## The density of states near the Fermi level, maximum shift of a host atom and defect formation energy of rhodium vacancies

What follows is a table of 8 rhodium vacancies. For each, the density of states near the Fermi level, maximum shift of a host atom and defect formation energy come from calculations with PBEsol, carried out in the unnamed plane-wave code.

| crystal | crystal structure | defect | DOS within 0.4 eV of the Fermi level (states/eV per atom) | max. shift of a host atom (Å) | defect formation energy (eV) |
|---|---|---|---|---|---|
| Rh3Si2 | P-3m1 | Rh vacancy (11-fold site), −1% biaxial strain in the (0001) plane, cell of 29 atoms | 0.3 | 0.214 | 1.1 |
| Fe4Co3Rh | P4/mmm | Rh vacancy, cell of 31 atoms | 0.7 | 0.156 | 1.4 |
| NiRhAs | P4/nmm | Rh vacancy, cell of 23 atoms | 0.3 | 0.143 | 1.0 |
| ThAlRh | P-62m | Rh vacancy (next to 6 Al and 3 Th), cell of 26 atoms | 0.7 | 0.072 | 3.4 |
| PtRh | R-3m | Rh vacancy, cell of 31 atoms | 1.5 | 0.060 | 1.5 |
| Rh | P6_3/mmc | Rh vacancy (site 2 of 2), cell of 35 atoms | 1.5 | 0.046 | 2.1 |
| RhMo | R-3m | Rh vacancy, −1% biaxial strain in the (0001) plane, cell of 31 atoms | 1.0 | 0.031 | 3.1 |
| Zr2Rh | I4/mcm | Rh vacancy, cell of 23 atoms | 1.3 | 0.028 | 2.9 |

The highest defect formation energy belongs to the Rh vacancy in ThAlRh (3.4 eV), while the Rh vacancy in NiRhAs has the lowest (1.0 eV). The defect formation energy and the maximum shift of a host atom are broadly linked in an inverse way, in that crystals with a higher defect formation energy mostly show a smaller maximum shift of a host atom. The tendency does not hold everywhere. Compared with the Rh vacancy in Rh, the Rh vacancy in ThAlRh has a higher defect formation energy (3.4 eV against 2.1 eV) but a larger maximum shift of a host atom (0.072 Å against 0.046 Å). The defects are neutral, and the energies listed assume that atoms are exchanged with the pure elements.